The table below lists the formation energy, Poisson's ratio and longitudinal speed of sound of 12 crystals that contain germanium, all of which were calculated with SevenNet-l3i5 in SevenNet 0.13.0.

```
crystal         structure  formation energy (eV/atom)  Poisson's ratio  longitudinal speed of sound (km/s)
Si16GeC3               P1                      0.1444             0.31                                7.66
SiGeSn2O8              Pm                     −1.7773             0.27                                7.58
NbWSi2Ge2            C2/m                     −0.2302             0.28                                5.90
W4Si7Ge              Imm2                     −0.2988             0.30                                5.90
Si3Ge7                R3m                      0.0113             0.29                                5.18
Si3Ge5Sn2           I-4m2                      0.0368             0.32                                4.69
TaWGe                I4mm                     −0.1052             0.38                                4.66
TaNb3In2Ge4Sb2       I4mm                     −0.1622             0.36                                4.50
ZrGe2S2O4              P1                     −1.5600             0.25                                4.18
Sr6SiGeO2          P4/mmm                     −1.3579             0.25                                4.09
HgGeH6              Fm-3m                      0.3219             0.33                                3.89
Ge5Te3SeS              Cm                     −0.1406             0.30                                2.83
```

The two ends of the range of formation energy are HgGeH6, with the highest formation energy of 0.3219 eV/atom, and SiGeSn2O8, with the lowest formation energy of −1.7773 eV/atom. Crystals with a higher Poisson's ratio tend to have a higher formation energy as well, although this is a general tendency and not a strict rule. One exception can be seen when comparing TaWGe with Si16GeC3. Although TaWGe has the higher Poisson's ratio (0.38 against 0.31), its formation energy of −0.1052 eV/atom is lower than that of Si16GeC3, which is 0.1444 eV/atom. A mean formation energy of −1.5651 eV/atom is found for the 3 crystals that contain oxygen, against −0.0470 eV/atom for all the others.